Crystals of three elements: calculated mean nearest-neighbour distance and density

We report the mean nearest-neighbour distance and density of 9 crystals of three elements, calculated at the PET-OMAD-S level with UPET 0.3.1. The mean atomic mass listed in the table is obtained from the composition alone and not from the calculations.

```
crystal      structure  mean atomic mass (u)  mean nearest-neighbour distance (Å)  density (g/cm³)
LiLa3Ag4         Im-3m                106.89                                3.190             7.10
KLiS      half-Heusler                 26.03                                2.913             1.70
Ti4Al3In          Cmmm                 48.40                                2.784             4.89
TaNbMo2           P2/m                116.44                                2.746            11.83
W2S3O3            Cmmm                 63.98                                2.061             5.69
GaBiO3             R3c                 65.34                                2.014             9.01
ZnAl2O4         spinel                 26.19                                1.922             4.59
VMoO5             I4mm                 32.41                                1.803             3.31
BeB12C2           R-3m                 10.85                                1.637             2.43
```

- TaNbMo2 shows the highest density of the set (11.83 g/cm³). At the other end lies KLiS, with 1.70 g/cm³.
- A higher density is, for the most part, accompanied by a higher mean atomic mass.
- One exception is GaBiO3 relative to LiLa3Ag4. The density is 9.01 g/cm³ for GaBiO3 and 7.10 g/cm³ for LiLa3Ag4, but the mean atomic mass of GaBiO3, 65.34 u, is lower than the 106.89 u of LiLa3Ag4.
- That LiLa3Ag4 is less dense than GaBiO3 while having heavier atoms follows from the space they occupy: the volume per atom is 25.0 Å³ for LiLa3Ag4 and 12.0 Å³ for GaBiO3.